**Calculated minimum optical phonon frequency, elastic constant C11 and maximum zone-centre phonon frequency without LO shift for crystals of space group R3m**

This table covers 12 crystals of space group R3m. It shows minimum optical phonon frequency, elastic constant C11 and maximum zone-centre phonon frequency without LO shift. These were computed with PET-OMAD-S, using UPET.

```
crystal,min. optical phonon at Γ (cm⁻¹),C11 (GPa),"max. phonon at Γ, no LO shift (cm⁻¹)"
InCdSbS,39.4,75,272
ZrHfRu2Sb2,62.3,172,179
Li4In2CdPd,52.6,95,354
Ga4InSb3As2,28.7,86,244
Ge4PbTe2Se3,28.2,84,180
InAg3Au,43.0,140,172
Ag4HgRh2Si,56.6,201,340
Al4GaAs2P3,49.9,138,448
AuSbTe2,77.3,87,137
Ga3B2Sb2P3,34.5,133,688
Cd2PCl,31.1,78,304
Ga2CS,100.5,212,621
```

The highest elastic constant C11 in the table belongs to Ga2CS. The lowest belongs to InCdSbS. There is a tendency here. A higher elastic constant C11 mostly means a higher minimum optical phonon frequency. InAg3Au and AuSbTe2 are one exception. The elastic constant C11 of InAg3Au is higher (140 GPa against 87 GPa). But its minimum optical phonon frequency is lower (43.0 cm⁻¹ against 77.3 cm⁻¹). Ga4InSb3As2 and AuSbTe2 have nearly the same elastic constant C11: 86 GPa and 87 GPa. Their minimum optical phonon frequency differs clearly: 28.7 cm⁻¹ against 77.3 cm⁻¹. 3 crystals here contain cadmium. Their mean elastic constant C11 is 83 GPa. For the others, it is 139 GPa.